# Maximum atomic spin moments of crystals that contain vanadium

We calculated the maximum atomic spin moments of 11 crystals that contain vanadium with r2SCAN, running the calculations in VASP. The table gathers the results. The geometry of each crystal comes from an earlier relaxation with PBE+U, a separate method. The mean atomic mass was not calculated in the usual sense. You can get it from the formula alone.

```
crystal	max. spin moment of an atom (μB)	mean atomic mass (u)
VNO5 (P4/n)	0.0	20.7
Na2CaVF7 (Imma)	1.9	24.5
Na4VCuO5 (Cmcm)	1.0	26.0
Na2V2ZnO7 (P-42_1m)	0.0	27.1
K2V8O17 (C2/m)	1.2	28.1
SrV2MnO8 (P2_1/m)	2.8	31.0
V3SbF12 (Im-3m)	1.9	31.4
V2CrTlF11 (C2/m)	2.8	37.8
V2FeAuO8 (P2_1/m)	4.0	40.2
VZn4BiO8 (C2/m)	0.8	46.4
Sr3VAgO6 (R-3c)	0.0	47.1
```

For mean atomic mass and maximum atomic spin moment, this table shows no clear relation.